Computed gap between filled and empty levels and maximum atomic spin moment for point defects in crystals that contain tin

All entries are calculated values: the gap between filled and empty levels and maximum atomic spin moment of 8 point defects in crystals that contain tin, computed with HSE06@PBE using GPAW 26.7.0. The calculations were performed on structures relaxed beforehand with PBEsol.

```
crystal    crystal structure                                      defect  gap between filled and empty levels (eV)  max. spin moment of an atom (μB)
SnSiO4                   I-4                  Bi-doped, cell of 30 atoms                                     1.242                               0.1
HfSi2SnO8              I-4m2                  Sb-doped, cell of 36 atoms                                     1.272                               0.2
ZnSnO3                  C2/m                                     16.7% N                                     1.419                               0.3
SiGe2SnO8                 C2                  Ga-doped, cell of 24 atoms                                     1.424                               0.3
Li2WSnO6                  R3                 W vacancy, cell of 39 atoms                                     1.636                               0.5
Si3SnO8                   C2  Si vacancy (site 2 of 2), cell of 23 atoms                                     2.085                               0.6
Si2SnO6                   C2                Sn vacancy, cell of 35 atoms                                     2.697                               0.5
GeSn3O8                 Pmmm            F interstitial, cell of 25 atoms                                     2.808                               0.4
```

Among these crystals, the F interstitial in GeSn3O8 has the largest gap between filled and empty levels (2.808 eV) and Bi-doped SnSiO4 the smallest gap between filled and empty levels (1.242 eV). Gap between filled and empty levels and maximum atomic spin moment are positively correlated in this set: crystals whose gap between filled and empty levels is larger mostly have a larger maximum atomic spin moment. The trend does not hold for the F interstitial in GeSn3O8 and the Si vacancy in Si3SnO8. Although the gap between filled and empty levels of the F interstitial in GeSn3O8, 2.808 eV, is larger than that of the Si vacancy in Si3SnO8, 2.085 eV, the maximum atomic spin moment of the F interstitial in GeSn3O8 (0.4 μB) is smaller than that of the Si vacancy in Si3SnO8 (0.6 μB).